This table covers 10 films that contain aluminium. For each crystal it gives the electron affinity and minimum direct gap. The values come from calculations with WC in SIESTA. These calculations start from structures relaxed with PBEsol.

| crystal | crystal structure | film | electron affinity (eV) | minimum direct gap (eV) |
|---|---|---|---|---|
| ScAlN2(11-20) | R-3m | 7.6 Å | 2.90 | 0.814 |
| Sc3Al2N5(010) | Immm | 6.6 Å | 2.94 | 0.837 |
| AlGaSbAs(11-20) | P3m1 | 6.3 Å | 4.46 | 0.862 |
| AlGa2Sb2As(010) | Imm2 | 4.2 Å | 3.68 | 1.159 |
| Al5As3P2(100) | I-4m2 | 7.9 Å | 4.25 | 1.571 |
| AlCuO2(11-20) | P6_3/mmc | 5.7 Å | 3.36 | 1.671 |
| Al2SbP(11-20) | P3m1 | 4.1 Å | 3.69 | 1.818 |
| AlAs(11-20) | wurtzite | 4.0 Å | 3.62 | 2.143 |
| AlInO3(100) | C2/m | 6.3 Å | 4.27 | 2.623 |
| Al5GaN6(10-10) | P31m | 9.4 Å | 2.97 | 2.901 |

In this table the minimum direct gap and the electron affinity show no clear relation. Averaged over the 3 crystals that contain nitrogen, the electron affinity is 2.94 eV. Averaged over the others, it is 3.90 eV. No crystal in the table has an electron affinity above that of AlGaSbAs(11-20), which is 4.46 eV. No crystal has one below that of ScAlN2(11-20), which is 2.90 eV.